## Surface energy, ionisation energy, band gap and electron affinity of films with (010) faces that contain iodine

Below you'll find 8 films with (010) faces that contain iodine with their surface energy, ionisation energy, band gap and electron affinity. These are calculated values. The method was PBE, run in VASP.

```
crystal	crystal structure	film	surface energy (J/m²)	ionisation energy (eV)	band gap (eV)	electron affinity (eV)
Ca4AsPI2(010)	C2/m	10.9 Å	0.7	3.725	1.17	2.6
Ca4TeCI2(010)	C2/m	4.2 Å	0.4	3.304	1.03	2.3
Ba6SiGeI4(010)	Fdd2	3.6 Å	0.3	2.593	0.51	2.1
Bi4AsTe4I(010)	C2/m	8.7 Å	0.3	4.909	0.37	4.5
LiPbIO(010)	C2/m	8.1 Å	0.2	5.361	2.72	2.6
BiSeI(010)	Pnma	4.2 Å	0.1	5.995	2.04	4.0
BiSI(010)	Pnma	4.2 Å	0.1	6.347	1.91	4.4
BaI2(010)	Pnma	5.4 Å	0.0	6.729	4.21	2.5
```

Surface energy and ionisation energy mostly move in opposite directions. Where the surface energy is higher, the ionisation energy is usually lower. Ca4AsPI2(010) is one case that doesn't fit. Its surface energy of 0.7 J/m² is higher than the 0.3 J/m² of Ba6SiGeI4(010). Its ionisation energy of 3.725 eV is higher than the 2.593 eV of Ba6SiGeI4(010).